We used VASP with r2SCAN to calculate the outward shift of the neighbours, maximum shift of a host atom and density of states near the Fermi level of 12 point defects in crystals that contain arsenic, and the table summarizes what came out.

```
crystal,crystal structure,defect,mean outward shift of neighbours (Å),max. shift of a host atom (Å),DOS within 0.4 eV of the Fermi level (states/eV per atom)
B4AsN3,Pmm2,"As vacancy, cell of 31 atoms",-0.14,0.49,0.1
AlBSbAs,R3m,"As vacancy, cell of 27 atoms",-0.66,2.63,0.1
TaNbAsP,Cm,"As-on-P antisite (site 1 of 2), cell of 24 atoms",0.04,0.05,0.2
SrAg4SbAs,R3m,"Ag-on-As antisite, cell of 28 atoms",0.11,0.48,0.2
ZnSnAs2,R3m,"Zn-on-As antisite (next to 1 Sn and 3 Zn), cell of 28 atoms",0.09,0.25,0.2
TaSiAs,P4/nmm,"Si-on-Ta antisite, cell of 24 atoms",0.01,0.10,0.3
Nb4AsP3,Pmm2,"P vacancy (site 3 of 3), cell of 31 atoms",0.02,0.06,0.3
AlInSbAs,R3m,"As vacancy, cell of 27 atoms",0.00,1.62,0.4
MoAs,P6_3/mmc,"Mo vacancy (site 1 of 2), cell of 31 atoms",-0.06,0.07,0.5
Rh2As,antifluorite,"Rh-on-As antisite, cell of 24 atoms",0.06,0.06,0.6
SrPtAs,P6_3/mmc,"Sr vacancy, cell of 23 atoms",0.00,0.04,0.6
Ti4As3,I-43d,"As vacancy, cell of 27 atoms",0.08,0.14,0.7
```

We see no clear connection between the maximum shift of a host atom and the outward shift of the neighbours among these crystals. The Ag-on-As antisite in SrAg4SbAs stands out with the largest outward shift of the neighbours, 0.11 Å, whereas the smallest value, -0.66 Å, is found for the As vacancy in AlBSbAs.